The table lists the elastic constant C11, density and lattice parameter a of 8 crystals of the ReO3 type, which we calculate with r2SCAN in the unnamed plane-wave code.

```
crystal,C11 (GPa),density (g/cm³),a (Å)
Na3P,42,1.01,5.485
Ag3P,130,5.41,4.773
WO3,668,7.04,3.796
MoO3,590,4.39,3.790
Cu3N,268,6.26,3.787
ReO3,688,7.40,3.747
TcO3,596,4.66,3.733
OsO3,623,7.63,3.729
```

The density is highest for OsO3, at 7.63 g/cm³, and lowest for Na3P, at 1.01 g/cm³. Crystals with a higher density mostly have a higher elastic constant C11 as well.

Ag3P departs from this tendency. Its density is higher than that of MoO3 (5.41 g/cm³ against 4.39 g/cm³), but its elastic constant C11 is lower (130 GPa against 590 GPa). Cu3N and TcO3 contradict the tendency too. The density is 6.26 g/cm³ for Cu3N and 4.66 g/cm³ for TcO3, so Cu3N has the higher density, yet the elastic constant C11 of Cu3N, at 268 GPa, is lower than the value of 596 GPa for TcO3. The 5 crystals that contain oxygen have a mean density of 6.22 g/cm³, and the others have one of 4.23 g/cm³.